Computed formation energies of crystals that contain arsenic

I calculated the formation energies of 16 crystals that contain arsenic with PBE+D3(BJ), using GPAW, and collected the results in the following table. The mean atomic mass in the table was not a result of the calculations but followed directly from the formula of each crystal.

| crystal | structure | formation energy (eV/atom) | mean atomic mass (u) |
|---|---|---|---|
| InAsS4 | P2/m | -0.219 | 53 |
| InB2As3 | P-3m1 | 0.260 | 60 |
| WAsI | P-6m2 | 0.319 | 129 |
| Ga4AsP3 | P-43m | -0.365 | 56 |
| AsP3H16F4 | Cm | -0.477 | 11 |
| CdSnAs2 | R3m | -0.016 | 95 |
| Bi7AsS4 | P3m1 | -0.205 | 139 |
| InB3As2N6 | P3m1 | 0.235 | 32 |
| TaAsBr | P-3m1 | -0.449 | 112 |
| Sb2As2Te3S3 | Cm | -0.126 | 87 |
| AlBSbAs | Pmm2 | 0.192 | 59 |
| YAsTe2Se2 | P-6m2 | -0.551 | 96 |
| As2PI | P3m1 | -0.008 | 77 |
| VAsO5 | Pmn2_1 | -1.493 | 29 |
| AlB2As3 | P-6m2 | 0.295 | 46 |
| VAsH | P3m1 | 0.023 | 42 |

WAsI came out with the highest formation energy, 0.319 eV/atom, and VAsO5 with the lowest formation energy, -1.493 eV/atom. Sorting the crystals by mean atomic mass did not bring them into any recognisable order of formation energy. Averaged over the 4 crystals that contain boron, the formation energy was 0.245 eV/atom. For the other crystals it was -0.297 eV/atom.